Table: maximum atomic spin moment and gap between filled and empty levels for iron-doped crystals

Each row of the table is one of 9 iron-doped crystals. The maximum atomic spin moment and gap between filled and empty levels are given for each. The calculations used r2SCAN+rVV10 and were run in the unnamed plane-wave code.

| crystal | crystal structure | defect | max. spin moment of an atom (μB) | gap between filled and empty levels (eV) |
|---|---|---|---|---|
| SiS2 | Ibam | Fe-doped, cell of 48 atoms | 3.164 | 0.50 |
| HfO2 | P4_2/nmc | Fe-doped, cell of 48 atoms | 3.240 | 1.08 |
| Cu2ZnSnS4 | I-42m | Fe-doped, cell of 32 atoms | 3.275 | 0.31 |
| ZrPtTeS3 | P3m1 | Fe-doped, cell of 24 atoms | 3.364 | 0.00 |
| BaZrO3 | cubic perovskite | Fe-doped, cell of 40 atoms | 3.431 | 0.00 |
| GaAs | zinc blende | Fe-doped, cell of 32 atoms | 3.495 | 0.39 |
| BaSnO3 | cubic perovskite | Fe-doped, cell of 40 atoms | 3.502 | 0.00 |
| GaTlSeS | P-6m2 | Fe-doped, cell of 32 atoms | 3.541 | 0.16 |
| InP | zinc blende | Fe-doped, cell of 32 atoms | 3.587 | 0.56 |

Which crystal has the largest maximum atomic spin moment? It is Fe-doped InP, at 3.587 μB. The smallest belongs to Fe-doped SiS2, at 3.164 μB. In this table, knowing the gap between filled and empty levels of a crystal tells you little about its maximum atomic spin moment. The two are not clearly linked.